**Calculated density, mean nearest-neighbour distance and effective electron mass of crystals of space group Pmm2**

For 10 crystals of space group Pmm2, we calculated the density, mean nearest-neighbour distance and effective electron mass with LDA, using SIESTA. The results are collected in the table below.

```
crystal      density (g/cm³)  mean nearest-neighbour distance (Å)  electron mass (mₑ)
Mg2ZnHgTe3S             5.25                                2.573                0.11
ZnHgPI                  6.52                                2.446                0.15
Mg3CdTe2SeS             4.03                                2.583                0.18
CdHg3I8                 6.30                                2.798                0.18
MgZn3S4                 3.66                                2.327                0.18
SrCaAsI                 3.32                                2.871                0.26
Ga2B2PN3                3.77                                1.699                0.50
CsRb5Au2Ge8             5.15                                2.862                0.65
YScAlInN4               5.93                                2.192                0.69
MgMnTeSe                4.25                                2.571                1.41
```

MgMnTeSe has the largest effective electron mass in the table, 1.41 mₑ, and Mg2ZnHgTe3S the smallest, 0.11 mₑ. Sorting by the density does not put the effective electron mass in any recognisable order here. Compare Mg2ZnHgTe3S (density 5.25 g/cm³, effective electron mass 0.11 mₑ) with CsRb5Au2Ge8 (density 5.15 g/cm³, effective electron mass 0.65 mₑ): close in the first, clearly apart in the second.

The densities here come from LDA, which usually gives volumes slightly smaller than measured and therefore densities slightly too high.